The following table gives calculated values for 7 films with (0001) faces. The ionisation energy, surface energy and mean nearest-neighbour distance were computed with PBEsol, and all runs were performed with SIESTA.

```
crystal         crystal structure   film  ionisation energy (eV)  surface energy (J/m²)  mean nearest-neighbour distance (Å)
Si3N4(0001)                P6_3/m  7.3 Å                     5.8                    3.0                                1.691
In2O3(0001)                  R-3c  9.8 Å                     7.0                    1.2                                2.103
Lu2O3(0001)                 P-3m1  5.6 Å                     6.4                    1.0                                2.228
GeO2(0001)                 P3_221  9.5 Å                     8.1                    0.9                                1.763
CaMg2Bi2(0001)              P-3m1  7.6 Å                     3.5                    0.6                                2.938
Li2AgP(0001)             P6_3/mmc  3.8 Å                     1.7                    0.6                                2.526
Sb(0001)                     R-3m  3.7 Å                     5.0                    0.3                                2.959
```

The surface energy ranges from 0.3 J/m² for Sb(0001) to 3.0 J/m² for Si3N4(0001). Crystals with a higher surface energy tend to have a smaller mean nearest-neighbour distance, although the relation is not strict. One departure from the trend concerns In2O3(0001) and GeO2(0001). With a surface energy of 1.2 J/m², In2O3(0001) lies above GeO2(0001) at 0.9 J/m², but its mean nearest-neighbour distance, 2.103 Å, is larger than that of GeO2(0001), 1.763 Å.